Calculated values of mean nearest-neighbour distance and formation energy for 10 crystals that contain tantalum follow. Method: PET-OMAD-S. Program: UPET 0.3.1.

```json
[
  {"crystal": "TiTaN2 (I4_1/amd)", "mean nearest-neighbour distance (Å)": 2.131, "formation energy (eV/atom)": -1.56},
  {"crystal": "Ta2N (P-31m)", "mean nearest-neighbour distance (Å)": 2.136, "formation energy (eV/atom)": -1.08},
  {"crystal": "Ti2Ta2NbC5 (Imm2)", "mean nearest-neighbour distance (Å)": 2.175, "formation energy (eV/atom)": -0.82},
  {"crystal": "TaW2CN2 (P-6m2)", "mean nearest-neighbour distance (Å)": 2.188, "formation energy (eV/atom)": -0.68},
  {"crystal": "HfTa4C5 (R-3m)", "mean nearest-neighbour distance (Å)": 2.226, "formation energy (eV/atom)": -0.78},
  {"crystal": "TiTaSi4 (Amm2)", "mean nearest-neighbour distance (Å)": 2.500, "formation energy (eV/atom)": -0.55},
  {"crystal": "ZrTa3Si4 (Pm)", "mean nearest-neighbour distance (Å)": 2.531, "formation energy (eV/atom)": -0.65},
  {"crystal": "Li2TaNbSe6 (R-3)", "mean nearest-neighbour distance (Å)": 2.554, "formation energy (eV/atom)": -0.76},
  {"crystal": "TiTa (Cmmm)", "mean nearest-neighbour distance (Å)": 2.792, "formation energy (eV/atom)": 0.05},
  {"crystal": "YTaGa3Ag3 (P-4m2)", "mean nearest-neighbour distance (Å)": 2.837, "formation energy (eV/atom)": -0.14}
]
```

In most cases, the formation energy is higher where the mean nearest-neighbour distance is larger. Li2TaNbSe6 has a larger mean nearest-neighbour distance than TiTaSi4 (2.554 Å against 2.500 Å). Its formation energy is nevertheless lower: -0.76 eV/atom against -0.55 eV/atom. The largest mean nearest-neighbour distance belongs to YTaGa3Ag3, at 2.837 Å. The smallest mean nearest-neighbour distance belongs to TiTaN2, at 2.131 Å. These calculations do not show whether all of these crystals can be made. Some exist only on paper.